Crystals that contain aluminium, with calculated volume per atom, minimum optical phonon frequency and formation energy

The table below gives volume per atom, minimum optical phonon frequency and formation energy for 10 crystals that contain aluminium, calculated with SevenNet-l3i5 using SevenNet.

| crystal | structure | volume per atom (Å³) | min. optical phonon at Γ (cm⁻¹) | formation energy (eV/atom) |
|---|---|---|---|---|
| TiAl2PbO6 | P4/mmm | 10.111 | -376.81 | -2.1756 |
| CsAl2AgO4 | P-6m2 | 13.547 | -63.27 | -1.7984 |
| AlNiRhIr | R3m | 13.473 | 53.64 | -0.3262 |
| AlNiPtIr | R3m | 13.957 | 58.49 | -0.3119 |
| GaAlSb2 | P-4m2 | 29.919 | 62.03 | -0.1526 |
| Al2Ga3As2P3 | Imm2 | 21.818 | 63.29 | -0.4667 |
| AlIn4N5 | R-3m | 12.123 | 68.87 | 0.0632 |
| AlNO4 | P3_221 | 10.704 | 78.80 | -1.0024 |
| Al8Co3Ni5 | Pmmm | 11.957 | 92.42 | -0.6653 |
| Al4CoNi2Rh | Pmmm | 12.519 | 97.25 | -0.7557 |

Of the crystals listed, Al4CoNi2Rh has the highest minimum optical phonon frequency (97.25 cm⁻¹) and TiAl2PbO6 the lowest (-376.81 cm⁻¹). We see no clear connection between the formation energy and the minimum optical phonon frequency of these crystals. Of the crystals in the table, 3 contain oxygen. Their minimum optical phonon frequency averages -120.43 cm⁻¹, while the other crystals average 70.86 cm⁻¹. The phonon frequencies below follow the usual convention: a negative number denotes an imaginary frequency. Any structure with one is not stable in the form shown.